### Calculated density of states near the Fermi level, maximum shift of a host atom, outward shift of the neighbours and defect formation energy of point defects in crystals that contain gold

The table below lists the density of states near the Fermi level, maximum shift of a host atom, outward shift of the neighbours and defect formation energy of 11 point defects in crystals that contain gold, calculated with PBE in VASP.

```
crystal     crystal structure                                                       defect  DOS within 0.4 eV of the Fermi level (states/eV per atom)  max. shift of a host atom (Å)  mean outward shift of neighbours (Å)  defect formation energy (eV)
NaAu2             cubic Laves                          Na-on-Au antisite, cell of 24 atoms                                                       0.25                          0.093                                 0.018                         -0.18
LiZn2Au               Heusler                          Au-on-Zn antisite, cell of 32 atoms                                                       0.26                          0.100                                 0.042                          0.06
CuAu7                   Fm-3m                 Au vacancy (next to 12 Au), cell of 31 atoms                                                       0.29                          0.062                                -0.062                          0.25
Cu3Au              Cu3Au type                                 Au vacancy, cell of 31 atoms                                                       0.30                          0.070                                -0.070                          1.27
SrAu2                  P6/mmm                                 Sr vacancy, cell of 35 atoms                                                       0.30                          0.084                                 0.017                          3.15
Au5Sn                     R32         Au vacancy (next to 9 Au and 3 Sn), cell of 23 atoms                                                       0.30                          0.106                                -0.060                          0.19
CuAu                   P4/mmm                                 Au vacancy, cell of 31 atoms                                                       0.30                          0.084                                -0.060                          1.01
Mg5Au                     R32  Au-on-Mg antisite (next to 3 Au and 9 Mg), cell of 24 atoms                                                       0.35                          0.288                                -0.034                          0.10
AuSn                NiAs type                                 Sn vacancy, cell of 31 atoms                                                       0.39                          0.127                                 0.040                          0.81
LuAu                CsCl type                          Lu-on-Au antisite, cell of 32 atoms                                                       0.62                          0.242                                 0.140                          4.31
AlAuPt10P2               Pmmm                                  P vacancy, cell of 27 atoms                                                       0.66                          0.085                                -0.055                          2.80
```

The Lu-on-Au antisite in LuAu shows the highest defect formation energy in the table (4.31 eV), while the lowest belongs to the Na-on-Au antisite in NaAu2 (-0.18 eV). Where the density of states near the Fermi level is higher, the defect formation energy is mostly higher as well. The Sn vacancy in AuSn goes against this trend. Its density of states near the Fermi level is higher than that of the Sr vacancy in SrAu2, 0.39 states/eV per atom against 0.30 states/eV per atom. Yet its defect formation energy is lower, 0.81 eV against 3.15 eV.

The defects are neutral, and their energies are given for atoms exchanged with the pure elements.